Here you find calculated minimum optical phonon frequency and elastic constant C13 for 13 crystals that contain magnesium. The method is SevenNet-0, and the program is SevenNet 0.13.0.

| crystal | structure | min. optical phonon at Γ (cm⁻¹) | C13 (GPa) |
|---|---|---|---|
| Mg2HgSn2S5 | I4/mmm | −29.8 | 34.58 |
| MgMn2F6 | P-3m1 | 101.6 | 87.54 |
| Mg2SiSnN4 | I-4 | 218.2 | 116.31 |
| MgCdSi | I-4m2 | 66.5 | 43.52 |
| MgHfO3 | R-3 | 116.1 | 87.06 |
| MgGeN2 | I-42d | 233.3 | 126.01 |
| MgZn2GeO4 | P-42m | 32.9 | 94.62 |
| MgCu3O4 | P3m1 | 46.9 | 96.11 |
| Mg2Zn5CdO8 | R3m | 31.7 | 80.55 |
| Mg2ZnCdO4 | R-3m | 81.7 | 100.01 |
| MgCd2NiO4 | P3m1 | 43.4 | 80.56 |
| MgAlInO4 | R3m | 111.4 | 107.02 |
| MgZn2CdS4 | P3m1 | 45.8 | 40.12 |

MgGeN2 has the highest minimum optical phonon frequency in the table, with 233.3 cm⁻¹. Mg2HgSn2S5 has the lowest minimum optical phonon frequency, with −29.8 cm⁻¹. As a rule, a higher minimum optical phonon frequency comes with a higher elastic constant C13. There may be exceptions. Take MgCdSi and MgZn2GeO4. The minimum optical phonon frequency of MgCdSi is higher (66.5 cm⁻¹ vs. 32.9 cm⁻¹), but its elastic constant C13 is lower (43.52 GPa vs. 94.62 GPa). This goes against the trend.

Negative entries in the phonon table are imaginary frequencies. If one appears, the structure is not stable as given.